With PBE+D3(BJ) in CP2K, the lattice parameter b, band gap, lattice parameter a and density were calculated for 8 crystals of space group Pm that contain chlorine, and the table collects the results.

```
crystal          b (Å)  band gap (eV)  a (Å)  density (g/cm³)
Bi4S4I3Cl       4.1566            1.4   8.44              6.6
Bi4S4ICl3       4.0710            1.5   8.18              6.2
BaPbIClF2       4.3632            3.4   8.04              5.9
Ba2SrPbI2Cl2F4  4.3469            3.9   8.04              5.3
Rb3KCl2F2       6.2780            4.7   6.13              2.7
BaSrIClF2       4.3620            4.8   7.94              4.7
RbK3Cl2F2       5.9173            5.1   5.93              2.3
Ba4Cl5F3        4.5980            5.5   7.56              4.1
```

No crystal in the table exceeds the lattice parameter a of Bi4S4I3Cl (8.44 Å), and none falls below that of RbK3Cl2F2 (5.93 Å). Crystals with a larger lattice parameter a tend to have a higher density as well. The mean lattice parameter a is 8.13 Å for the 5 crystals that contain iodine and 6.54 Å for all others.